# Calculated mean nearest-neighbour distance and formation energy of crystals that contain tin

The table lists the calculated mean nearest-neighbour distance and formation energy of 14 crystals that contain tin, obtained with PET-OMAD-S in UPET. The mean atomic mass is not computed but derived from the chemical formula.

| crystal | structure | mean atomic mass (u) | mean nearest-neighbour distance (Å) | formation energy (eV/atom) |
|---|---|---|---|---|
| Sr3SnTe4 | Pm-3m | 111.5 | 3.265 | -1.3660 |
| Ti4PdPt3SiSn3 | R3m | 105.6 | 2.579 | -0.8151 |
| Si3Sn3N8 | Pm | 39.5 | 1.819 | -0.4141 |
| PdSn4 | Ccce | 116.3 | 2.777 | -0.2943 |
| Na4AlAgSn2 | C2/m | 58.0 | 2.957 | -0.1291 |
| HfGeSn2P4 | Cm | 76.6 | 2.404 | -0.0286 |
| Si7Ge8Sn | P-4m2 | 56.0 | 2.416 | 0.0307 |
| SnPb | CsCl type | 163.0 | 3.312 | 0.0334 |
| Si2GeSn | Cm | 61.9 | 2.430 | 0.0788 |
| Cd2AgSn | F-43m | 112.8 | 3.019 | 0.0805 |
| SiSn3 | I-42d | 96.1 | 2.826 | 0.1178 |
| CuSn | R-3m | 91.1 | 2.720 | 0.1257 |
| Sn3N4 | P31c | 58.9 | 2.030 | 0.2017 |
| Ge4SnPb3 | I-42m | 128.9 | 2.691 | 0.2135 |

In the table, the highest formation energy belongs to Ge4SnPb3 (0.2135 eV/atom) and the lowest formation energy to Sr3SnTe4 (-1.3660 eV/atom). For these crystals, mean atomic mass and formation energy are not clearly related. The mean atomic mass of Sr3SnTe4 (111.5 u) is close to that of Cd2AgSn (112.8 u), whereas their formation energy differs clearly, at -1.3660 eV/atom and 0.0805 eV/atom.